Calculated minimum optical phonon frequency and elastic constant C12 of crystals that contain copper

The table below lists the minimum optical phonon frequency and elastic constant C12 of 16 crystals that contain copper, as calculated with PET-OMat-S in UPET.

```
crystal             min. optical phonon at Γ (cm⁻¹)  C12 (GPa)
SrGaCuP2 (I-4m2)                              74.79         22
CdCuAgSiTe4 (I-4)                             32.56         36
Ba2CuAuAs2 (P-6m2)                            56.68         36
Cu2GeAsP (P4mm)                               54.38         47
GaCu2BiSe4 (I-4)                              43.64         47
CuSbSe2 (R3m)                                 15.39         57
Mn4AlCuSe8 (F-43m)                            73.28         58
CuAg2Sn (P3m1)                                44.79         74
Ti2AlCu (I4/mmm)                             158.95         96
CuSiP2 (I-42d)                                95.30         96
InCoCu2 (P4mm)                               121.36        122
Co2CuAg (P3m1)                                60.79        124
NiCuAuSn (F-43m)                             103.66        124
AlNiCuPt (F-43m)                             128.90        183
NbCu (R-3m)                                  103.49        186
TiNiCuW (P4mm)                               144.40        225
```

At the upper end of the range of minimum optical phonon frequencies stands Ti2AlCu with 158.95 cm⁻¹, and at the lower end CuSbSe2 with 15.39 cm⁻¹. A higher minimum optical phonon frequency is usually accompanied by a higher elastic constant C12 in this table. An exception is SrGaCuP2 compared with CuSbSe2. Its minimum optical phonon frequency is higher: 74.79 cm⁻¹ versus 15.39 cm⁻¹. Its elastic constant C12 is lower: 22 GPa versus 57 GPa. The 3 crystals that contain nickel have a mean minimum optical phonon frequency of 125.65 cm⁻¹, compared with 71.95 cm⁻¹ for the others.